Mean nearest-neighbour distance and surface energy for a set of films with (110) faces that contain tin

Listed below are the mean nearest-neighbour distance and surface energy of 8 films with (110) faces that contain tin. All values were obtained from PET-OMat-S calculations in UPET 0.3.1.

| crystal | crystal structure | film | mean nearest-neighbour distance (Å) | surface energy (J/m²) |
|---|---|---|---|---|
| MoSnO4(110) | I4_1md | 4.7 Å | 1.8503 | 0.7 |
| TiCo2Sn(110) | Heusler | 4.2 Å | 2.3706 | 1.5 |
| VCo2Sn(110) | Heusler | 4.2 Å | 2.3721 | 1.3 |
| Cd2Ni3Sn2(110) | C2/m | 11.6 Å | 2.5646 | 1.0 |
| SnSeS(110) | I4_1md | 10.6 Å | 2.5953 | 0.2 |
| SnAs(110) | rock salt | 8.1 Å | 2.7563 | 0.4 |
| PbSnS2(110) | P4/mmm | 14.6 Å | 2.8082 | 0.2 |
| In2AgSn(110) | P4/mmm | 7.0 Å | 3.0698 | 0.4 |

The surface energy tends to decrease as the mean nearest-neighbour distance increases: crystals whose mean nearest-neighbour distance is larger mostly have a lower surface energy. One deviation concerns VCo2Sn(110) and MoSnO4(110): with 2.3721 Å against 1.8503 Å, VCo2Sn(110) has the larger mean nearest-neighbour distance, yet its surface energy, 1.3 J/m², is higher than the 0.7 J/m² of MoSnO4(110).